### On the density and lattice parameter a of crystals of space group R3m that contain antimony

Using SIESTA with PW91, we computed density and lattice parameter a for 11 crystals of space group R3m that contain antimony. The values follow. The mean atomic mass is taken from the formula rather than computed.

```
crystal,density (g/cm³),mean atomic mass (u),a (Å)
In5Sb4As,5.32,113.6,4.65
In5Sb4P,5.21,109.2,4.62
In2SbP,5.01,95.6,4.47
GaInSbAs,5.24,95.3,4.41
InBSb2,5.60,92.3,4.20
GaInSbP,4.90,84.3,4.33
In2B3Sb4P,5.68,78.0,3.44
Al4Ga3Sb5As2,4.45,76.8,4.33
Ga7Sb4P3,4.80,76.3,4.21
Al7Sb4P3,3.47,54.9,4.20
B7Sb4P3,4.91,46.8,3.55
```

- The largest lattice parameter a belongs to In5Sb4As (4.65 Å), the smallest to In2B3Sb4P (3.44 Å).
- A higher mean atomic mass mostly goes with a larger lattice parameter a.
- One case against the tendency is InBSb2 versus Al4Ga3Sb5As2: mean atomic mass 92.3 u against 76.8 u, but lattice parameter a 4.20 Å against 4.33 Å, so the lattice parameter a of InBSb2 is smaller.
- Compared with Al7Sb4P3, In2B3Sb4P too has a higher mean atomic mass (78.0 u to 54.9 u) and yet a smaller lattice parameter a (3.44 Å to 4.20 Å).
- For the 3 entries that contain boron, the mean lattice parameter a comes to 3.73 Å, compared with 4.40 Å for the rest.
- Similar mean atomic mass, different lattice parameter a: In2B3Sb4P has 78.0 u and 3.44 Å, Al4Ga3Sb5As2 has 76.8 u and 4.33 Å.